Calculated mean nearest-neighbour distance, formation energy and density of crystals of three elements

This table contains calculated mean nearest-neighbour distance, formation energy and density for 7 crystals of three elements. Method: PBE. Code: VASP.

| crystal | mean nearest-neighbour distance (Å) | formation energy (eV/atom) | density (g/cm³) |
|---|---|---|---|
| GeSnTe4 (Cmmm) | 2.872 | 0.17 | 5.70 |
| AlIn2As3 (Cm) | 2.557 | -0.31 | 4.86 |
| Ge3Sn2Pb3 (Pm) | 2.769 | 0.19 | 6.53 |
| LuAl3O6 (R3) | 1.911 | -3.12 | 5.99 |
| Cd3HgSe4 (P-43m) | 2.690 | -0.51 | 5.90 |
| Al13Co2Sn (Amm2) | 2.628 | 0.03 | 3.78 |
| TaNb4C5 (Amm2) | 2.272 | -0.21 | 8.75 |

Sorting by density does not bring the values of mean nearest-neighbour distance into any recognizable order. The 3 crystals that contain aluminium have a mean density of 4.88 g/cm³, the remaining ones 6.72 g/cm³.